The distance to the site's neighbours, maximum gap near the Fermi level and maximum atomic spin moment of point defects in crystals that contain silicon

The table below gives the distance to the site's neighbours, maximum gap near the Fermi level and maximum atomic spin moment of 8 point defects in crystals that contain silicon, calculated with PBEsol in VASP 6.6.1.

```
crystal     crystal structure                      defect  mean distance to neighbours (Å)  max. gap near the Fermi level (eV)  max. spin moment of an atom (μB)
Si2Ge3SnN8               Imm2   B-doped, cell of 28 atoms                            2.040                                 1.5                              0.27
SiGe5N8                   I-4  In-doped, cell of 28 atoms                            2.078                                 1.8                              0.12
BaSi6N8                  Imm2                     6.25% C                            1.770                                 1.9                              0.33
Hf2SiSnO8               I-4m2  Sb-doped, cell of 48 atoms                            1.950                                 2.3                              0.20
Si2N2O                 Cmc2_1  Rh-doped, cell of 30 atoms                            1.926                                 2.4                              0.51
Mg2SiO4                spinel  In-doped, cell of 28 atoms                            2.022                                 3.7                              0.16
SiO2                   P3_221                     5.56% N                            1.707                                 4.1                              0.54
Al2SiO5                   P-1  Zn-doped, cell of 32 atoms                            2.031                                 5.1                              0.23
```

The distance to the site's neighbours runs from 1.707 Å for SiO2 with 5.56% N up to 2.078 Å for In-doped SiGe5N8. Compare distance to the site's neighbours and maximum atomic spin moment and you find that the larger the distance to the site's neighbours, the smaller the maximum atomic spin moment, in most but not all cases. The tendency does not hold everywhere. Take B-doped Si2Ge3SnN8 and Sb-doped Hf2SiSnO8: B-doped Si2Ge3SnN8 has the larger distance to the site's neighbours, 2.040 Å against 1.950 Å, but its maximum atomic spin moment of 0.27 μB is larger than the 0.20 μB of Sb-doped Hf2SiSnO8.